**Band gap and formation energy of crystals of space group C2 that contain sulfur from calculation**

We calculated the band gap and formation energy of 15 crystals of space group C2 that contain sulfur using PBEsol as implemented in GPAW, and the results are collected in the following table.

```
crystal        band gap (eV)  formation energy (eV/atom)
Nb2ZnCdS7               0.62                     -0.6318
PtSn3Se2S6              0.78                     -0.4367
Pb2TeS                  0.22                     -0.4197
MgGa2Se2S2              2.24                     -0.8367
Ag2HgSnSe2S2            0.00                     -0.2281
Tl2Fe2Ni2TeS3           0.00                     -0.3186
WSnS5                   0.21                     -0.2403
Ag4SiGePb2S8            0.00                     -0.2520
Sn2Se3S                 1.14                     -0.2831
Tl2Fe2Ni2Te3S           0.00                     -0.1528
In2Au2Te3S              0.00                     -0.1978
Ga2NiSe2S2              0.00                     -0.4521
AlGa3Ag4S8              1.14                     -0.5775
MgAl2Se2S2              2.82                     -1.0673
MgIn2Se2S2              1.47                     -0.7661
```

Across the table, the formation energy generally runs opposite to the band gap: where the band gap is larger, the formation energy is usually lower. Not all pairs follow the trend. For Sn2Se3S, the band gap is larger than for Ga2NiSe2S2 (1.14 eV against 0.00 eV), while the formation energy of Sn2Se3S (-0.2831 eV/atom) is higher than that of Ga2NiSe2S2 (-0.4521 eV/atom).

Averaged over the 3 crystals that contain magnesium, the band gap is 2.18 eV, compared with 0.34 eV for the others. Replacing one element by its heavier group neighbour lowers the band gap at each step of the series MgAl2Se2S2 2.82 eV, MgGa2Se2S2 2.24 eV, MgIn2Se2S2 1.47 eV.